## Results for crystals of space group Pmmm: Fermi velocity, formation energy and mean nearest-neighbour distance

Calculations with PBE in VASP provided the Fermi velocity, formation energy and mean nearest-neighbour distance of 13 crystals of space group Pmmm, which are listed in the table below.

```
crystal   mean Fermi velocity (×10⁵ m/s)  formation energy (eV/atom)  mean nearest-neighbour distance (Å)
Zr2SiGe                             3.96                       -0.58                                2.752
HfTiSi2                             4.36                       -0.47                                2.692
TiZnNi2                             3.01                       -0.36                                2.559
ZrMoSi2                             4.97                       -0.27                                2.654
FeNiPt2                             3.04                       -0.19                                2.664
CoNiPt2                             3.05                       -0.10                                2.652
FePd3                               3.66                       -0.08                                2.710
FeNiPdRh                            3.61                       -0.04                                2.618
MnCoNiRu                            2.61                        0.05                                2.545
MnCo3                               1.99                        0.09                                2.467
MnFeNiCu                            3.18                        0.09                                2.541
FeCoNiRe                            2.31                        0.10                                2.499
LiMnFeNi                            2.93                        0.17                                2.500
```

The mean nearest-neighbour distance ranges from 2.467 Å for MnCo3 to 2.752 Å for Zr2SiGe. For most pairs of crystals, the one with the higher formation energy has the smaller mean nearest-neighbour distance. One counterexample is FePd3, whose formation energy of -0.08 eV/atom is higher than that of TiZnNi2 (-0.36 eV/atom). Its mean nearest-neighbour distance of 2.710 Å is nevertheless larger than the 2.559 Å found for TiZnNi2.